We ran r2SCAN in the unnamed code on 12 films with (010) faces. What came out is the electron affinity, mean nearest-neighbour distance, minimum direct gap and ionisation energy you see in the table.

```
crystal          crystal structure    film  electron affinity (eV)  mean nearest-neighbour distance (Å)  minimum direct gap (eV)  ionisation energy (eV)
Ga2O3(010)                    Pbcn   7.5 Å                    5.30                                1.897                    1.534                   6.833
AlGa2In2P5(010)                 Cm   6.0 Å                    4.77                                2.379                    1.091                   5.604
TaGaO4(010)                   P2/c  11.2 Å                    4.14                                1.895                    3.712                   7.856
Sc2TeS2(010)                  Immm   5.1 Å                    3.86                                2.537                    2.173                   5.875
GaInAsP(010)                    Cm   4.1 Å                    3.55                                2.370                    2.219                   5.749
NaCdSb(010)                   Pnma  11.8 Å                    3.47                                2.959                    0.599                   4.068
SrS3(010)                     Aea2   8.1 Å                    3.42                                2.300                    1.774                   5.191
Mg2SnS3(010)                  Immm  13.7 Å                    3.15                                2.625                    1.304                   4.403
ZnCdTe2(010)                    Cm   4.4 Å                    3.04                                2.623                    2.567                   5.603
LaTaO4(010)                   C2/c   5.7 Å                    2.46                                1.933                    4.599                   7.060
SrSnS2(010)                 P2_1/c  11.7 Å                    2.05                                2.680                    2.076                   4.074
KClO3(010)                  P2_1/m   8.4 Å                    1.21                                1.732                    5.648                   6.860
```

For the ionisation energy, the two ends are TaGaO4(010) at 7.856 eV and NaCdSb(010) at 4.068 eV. The mean nearest-neighbour distance and the ionisation energy mostly pull in opposite directions. The crystals with the larger mean nearest-neighbour distance tend to have the lower ionisation energy. But look at Sc2TeS2(010) and SrS3(010). Sc2TeS2(010) has the larger mean nearest-neighbour distance, 2.537 Å against 2.300 Å. Yet its ionisation energy is higher: 5.875 eV against 5.191 eV. Now group them. Crystals that contain oxygen: 4 of them, mean ionisation energy 7.152 eV. All the others: mean ionisation energy 5.071 eV.